Change in volume per atom, substitution energy and distance to the site's neighbours of point defects in crystals that contain ruthenium

This table covers 12 point defects in crystals that contain ruthenium. The columns give change in volume per atom, substitution energy and distance to the site's neighbours, calculated with SevenNet-0 using SevenNet 0.13.0.

| crystal | crystal structure | defect | change in volume (%) | substitution energy (eV) | mean distance to neighbours (Å) |
|---|---|---|---|---|---|
| Sr2HfRuO6 | I4/m | Na-doped, cell of 30 atoms | −0.94 | 2.79 | 2.877 |
| RuB2 | Pmmn | Pd-doped, cell of 48 atoms | 0.52 | 0.97 | 2.274 |
| YRu2Si2 | I4/mmm | Al-doped, cell of 25 atoms | 0.91 | 0.87 | 2.493 |
| TiRu | CsCl type | Fe-doped, cell of 32 atoms | −0.77 | 0.78 | 2.602 |
| TiNbRu2 | Heusler | Fe-doped, cell of 32 atoms | −0.71 | 0.54 | 2.621 |
| Al4CuRu | R-3m | Ge-doped, cell of 24 atoms | 0.06 | 0.28 | 2.525 |
| EuRu4P12 | Im-3 | Os-doped, cell of 34 atoms | 0.12 | 0.25 | 2.367 |
| Al2Ru | P4/mmm | Ga-doped, cell of 24 atoms | 0.18 | 0.16 | 2.810 |
| Ru | hcp | Ir-doped, cell of 36 atoms | 0.19 | −0.05 | 2.725 |
| LaRu4P12 | Im-3 | Ir-doped, cell of 34 atoms | 0.33 | −0.23 | 2.389 |
| GaRu3 | P6_3/mmc | Si-doped, cell of 24 atoms | −0.25 | −0.68 | 2.672 |
| RuO2 | P4_2/mnm | Sb-doped, cell of 24 atoms | 2.16 | −0.98 | 2.039 |

The largest distance to the site's neighbours belongs to Na-doped Sr2HfRuO6. The smallest belongs to Sb-doped RuO2. As a tendency, a larger distance to the site's neighbours goes with a smaller change in volume per atom. One exception involves Ga-doped Al2Ru and Fe-doped TiRu. Of the two, Ga-doped Al2Ru has the larger distance to the site's neighbours, 2.810 Å to 2.602 Å. Its change in volume per atom, at 0.18 %, is larger than the −0.77 % of Fe-doped TiRu.

All defects are treated as neutral. The energies refer to exchange of atoms with the pure elements.